### Calculated density and lattice parameter a for crystals of space group P4bm

Below are the density and lattice parameter a of 8 crystals of space group P4bm. They were calculated with Quantum ESPRESSO, using PBE. The mean atomic mass required no calculation. It was determined from the formula of each crystal.

```
crystal,mean atomic mass (u),density (g/cm³),a (Å)
Ba2HfSi2O8,49.0,5.178,8.81
Sr2HfSi2O8,41.4,4.666,8.69
Ba2ZrSi2O8,42.3,4.436,8.84
Ba2CrSi2O8,39.3,4.360,8.55
Ba2TiSi2O8,39.0,4.261,8.62
Sr2Si2GeO8,33.2,4.047,8.27
Sr2ZrSi2O8,34.7,3.875,8.72
Sr2TiSi2O8,31.3,3.680,8.49
```

At 8.84 Å, Ba2ZrSi2O8 showed the largest lattice parameter a of the table. Sr2Si2GeO8 showed the smallest lattice parameter a, at 8.27 Å. Crystals with a larger lattice parameter a mostly had a higher mean atomic mass as well. Sr2ZrSi2O8 and Ba2CrSi2O8 did not follow this tendency. Sr2ZrSi2O8 had the larger lattice parameter a of the two (8.72 Å against 8.55 Å), but its mean atomic mass of 34.7 u was lower than the 39.3 u of Ba2CrSi2O8. For Sr2TiSi2O8 8.49 Å, Sr2ZrSi2O8 8.72 Å, Sr2HfSi2O8 8.69 Å, in which one element moved down its group, the lattice parameter a did not follow a single direction. Of the entries, 4 contain strontium. Their mean lattice parameter a was 8.54 Å, compared with 8.71 Å for the others.